Calculated minimum direct gap, electron affinity and ionisation energy are given for 12 films that contain indium. The calculations were done with HSE06@PBE in GPAW. Before these calculations, the structures had been relaxed with PBE.

| crystal | crystal structure | film | minimum direct gap (eV) | electron affinity (eV) | ionisation energy (eV) |
|---|---|---|---|---|---|
| InAlSb2(11-20) | R3m | 6.8 Å | 0.881 | 4.4 | 5.04 |
| Al5InN6(10-10) | P31m | 14.4 Å | 3.656 | 3.3 | 6.91 |
| InP(110) | zinc blende | 16.8 Å | 1.448 | 4.1 | 5.57 |
| Al2InAs2P(100) | Imm2 | 8.2 Å | 2.238 | 3.8 | 5.71 |
| In3AsP2(11-20) | P3m1 | 6.4 Å | 1.517 | 4.3 | 5.50 |
| Al2InN3(11-20) | P3m1 | 8.1 Å | 2.135 | 3.9 | 6.04 |
| Ga5In10Sb4As11(11-20) | – | 11 Å, Sb at the surface | 1.102 | 3.9 | 5.03 |
| In2SbP(110) | – | 9 Å, P at the surface | 0.805 | 4.3 | 5.15 |
| GaInP2(11-20) | P3m1 | 6.1 Å | 2.107 | 4.2 | 5.95 |
| GaInAsP(010) | Cm | 8.3 Å | 1.749 | 3.7 | 5.46 |
| NaInF4(11-20) | R-3m | 7.8 Å | 6.465 | 3.7 | 9.88 |
| CsInI2(10-10) | P-3m1 | 17.9 Å | 3.222 | 2.5 | 5.63 |

- A tendency is seen between minimum direct gap and electron affinity. Where the minimum direct gap is larger, the electron affinity is mostly smaller.
- One exception is GaInP2(11-20) compared with Ga5In10Sb4As11(11-20): GaInP2(11-20) has the larger minimum direct gap of the two (2.107 eV against 1.102 eV), yet its electron affinity is larger (4.2 eV against 3.9 eV).
- The crystals that contain antimony number 3. A mean electron affinity of 4.2 eV is found for them, against 3.7 eV for the rest.